Comparison of band gaps across crystals that contain boron

For 15 crystals that contain boron, the band gaps were calculated with LDA, using Elk, and the results are collected in the following table. Before the values were computed, the structures were relaxed with PBE. The mean atomic mass is not a result of the calculations but follows directly from the chemical formula.

| crystal | band gap (eV) | mean atomic mass (u) |
|---|---|---|
| Ga2BAs3 (P3m1) | 0.0 | 63 |
| Mo4BP2C (P-3m1) | 0.0 | 59 |
| B2SbAs (P3m1) | 0.6 | 55 |
| InBP2 (P-4m2) | 0.0 | 47 |
| LiBSe2 (R3m) | 0.0 | 44 |
| BAs (zinc blende) | 1.2 | 43 |
| ZrB2 (P6/mmm) | 0.0 | 38 |
| TiB (rock salt) | 0.0 | 29 |
| GaB3P4 (P-43m) | 0.4 | 28 |
| VB2 (P6/mmm) | 0.0 | 24 |
| BP (wurtzite) | 1.0 | 21 |
| LiBS2 (R3m) | 0.9 | 20 |
| B4PN3 (P-43m) | 1.7 | 15 |
| BN (wurtzite) | 5.0 | 12 |
| BN (zinc blende) | 4.3 | 12 |

Crystals with a higher mean atomic mass are generally found to have a smaller band gap, although the trend is not followed in every case. The trend does not hold for B2SbAs and TiB: although B2SbAs has the higher mean atomic mass of the two (55 u against 29 u), its band gap of 0.6 eV is larger than the 0.0 eV of TiB. The table may be divided into the 3 crystals that contain nitrogen and the others. The mean band gap is 3.7 eV in the first group and 0.3 eV in the second.